## Calculated defect formation energy, outward shift of the neighbours, density of states near the Fermi level and maximum shift of a host atom of silicon vacancies

I run PBEsol calculations in VASP 6.6.1 for 14 silicon vacancies, and the table shows the resulting defect formation energy, outward shift of the neighbours, density of states near the Fermi level and maximum shift of a host atom.

| crystal | crystal structure | defect | defect formation energy (eV) | mean outward shift of neighbours (Å) | DOS within 0.4 eV of the Fermi level (states/eV per atom) | max. shift of a host atom (Å) |
|---|---|---|---|---|---|---|
| Si5GeSnC5 | P3m1 | Si vacancy (site 2 of 5), cell of 35 atoms | 5.72 | 0.39 | 0.191 | 0.43 |
| CoNi3Si8 | Pmmm | Si vacancy (next to 4 Ni), cell of 23 atoms | 1.59 | 0.01 | 0.261 | 0.04 |
| Si5GeC4 | Cm | Si vacancy (site 3 of 5), cell of 29 atoms | 4.97 | 0.27 | 0.209 | 0.36 |
| Si4GeC3 | Amm2 | Si vacancy (next to 2 C), cell of 31 atoms | 0.03 | 0.12 | 0.153 | 0.53 |
| Ti3TaSi8 | Cm | Si vacancy (site 1 of 6), cell of 23 atoms | 0.57 | −0.04 | 0.291 | 0.29 |
| ZrTiWSi6 | P2 | Si vacancy (next to 9 Si, 1 Ti, 1 W and 3 Zr), cell of 35 atoms | 2.66 | −0.01 | 0.368 | 0.12 |
| HfTi3Si4 | Pm | Si vacancy (site 1 of 4), cell of 31 atoms | 2.99 | −0.03 | 0.517 | 0.10 |
| Pt2Si | P-62m | Si vacancy (9-fold site), cell of 26 atoms | 0.95 | −0.05 | 0.373 | 0.25 |
| W2MoSi6 | Fmmm | Si vacancy (next to 3 Mo, 5 Si and 2 W), cell of 26 atoms | 3.05 | −0.01 | 0.343 | 0.12 |
| LaMg4Si3 | P4/mmm | Si vacancy (9-fold site), cell of 31 atoms | 1.57 | −0.33 | 0.351 | 0.33 |
| ZrHfSi2 | Pmn2_1 | Si vacancy (next to 4 Hf, 2 Si and 3 Zr), cell of 31 atoms | 2.99 | −0.02 | 0.424 | 0.10 |
| Ti3NbSi4 | Pmmm | Si vacancy (site 1 of 2), +1% biaxial strain in the (001) plane, cell of 31 atoms | 2.23 | −0.03 | 0.675 | 0.10 |
| TiNiSi4 | R-3m | Si vacancy (10-fold site), cell of 23 atoms | 1.45 | −0.05 | 0.353 | 0.21 |
| TaSiC2 | P3m1 | Si vacancy (site 4 of 4), cell of 47 atoms | 7.20 | 0.29 | 0.326 | 0.34 |

- The density of states near the Fermi level and the maximum shift of a host atom mostly run against each other. A higher density of states near the Fermi level usually comes with a smaller maximum shift of a host atom.
- The Si vacancy in Pt2Si and the Si vacancy in CoNi3Si8 go against this: the Si vacancy in Pt2Si has the higher density of states near the Fermi level (0.373 states/eV per atom against 0.261 states/eV per atom), yet its maximum shift of a host atom is larger, 0.25 Å against 0.04 Å.
- The mean density of states near the Fermi level is 0.184 states/eV per atom among the crystals that contain germanium (there are 3) and 0.389 states/eV per atom among the others.
- Of all the crystals here, the Si vacancy in Ti3NbSi4 comes out with the highest density of states near the Fermi level (0.675 states/eV per atom), while the Si vacancy in Si4GeC3 has the lowest (0.153 states/eV per atom).

I treat the defects as neutral and take their energies for atoms exchanged with the pure elements.